Calculated surface energy and density of states near the Fermi level in films with (110) faces

Calculations with PBEsol in GPAW 26.7.0 gave surface energy and density of states near the Fermi level for 9 films with (110) faces. The table collects the results.

| crystal | crystal structure | film | surface energy (J/m²) | DOS within 0.2 eV of the Fermi level (states/eV per atom) |
|---|---|---|---|---|
| LiAl2Rh(110) | Heusler | 10.6 Å | 1.521 | 0.42 |
| Mo6C5(110) | C2/m | 13.2 Å | 2.123 | 0.44 |
| WSi2(110) | I4/mmm | 9.1 Å | 2.514 | 0.48 |
| CuAu3(110) | P4/mmm | 4.1 Å | 1.296 | 0.36 |
| ZrHfNbN3(110) | I4mm | 8.9 Å | 1.559 | 0.36 |
| TiMoN(110) | Imma | 4.5 Å | 2.953 | 0.98 |
| MgAu(110) | CsCl type | 16.1 Å | 0.960 | 0.32 |
| TiCuRuW(110) | P4mm | 6.6 Å | 2.485 | 1.03 |
| Ti(110) | fcc | 5.7 Å | 2.096 | 1.81 |

The surface energy is highest for TiMoN(110) (2.953 J/m²). It is lowest for MgAu(110) (0.960 J/m²). In most pairs of crystals, the one with the higher surface energy also has the higher density of states near the Fermi level. Compare WSi2(110) with Ti(110). The surface energy of WSi2(110) is higher: 2.514 J/m² against 2.096 J/m². The density of states near the Fermi level of WSi2(110) is lower: 0.48 states/eV per atom against 1.81 states/eV per atom.